## Density, mean nearest-neighbour distance and formation energy for a set of crystals of space group C2/c

Below are the density, mean nearest-neighbour distance and formation energy of 9 crystals of space group C2/c. All values come from SevenNet-l3i5 calculations run in SevenNet.

```
crystal	density (g/cm³)	mean nearest-neighbour distance (Å)	formation energy (eV/atom)
YNbO4	5.3	1.9780	-3.0914
LiTaSiO5	5.0	1.7610	-2.7539
CaZnSi2O6	3.7	1.7469	-2.6121
TiGe2O6	4.0	1.7725	-2.0834
GdNbSe4	6.1	2.5936	-1.1140
GaAuO3	8.2	2.0111	-0.8145
Ag2PbO2	8.1	2.1540	-0.5447
NiSi	6.3	2.3693	-0.3267
In2CuSn2	7.2	2.7853	0.0042
```

For the density, the range runs from 3.7 g/cm³ for CaZnSi2O6 up to 8.2 g/cm³ for GaAuO3. The formation energy and the density mostly move together here. A crystal with a higher formation energy usually also has a higher density. The trend does not hold for CaZnSi2O6 and YNbO4. The formation energy is -2.6121 eV/atom for CaZnSi2O6 and -3.0914 eV/atom for YNbO4, while the density is 3.7 g/cm³ for CaZnSi2O6, which is lower than the 5.3 g/cm³ of YNbO4. The mean density is 5.0 g/cm³ for the group of 3 crystals that contain silicon, against 6.5 g/cm³ outside that group.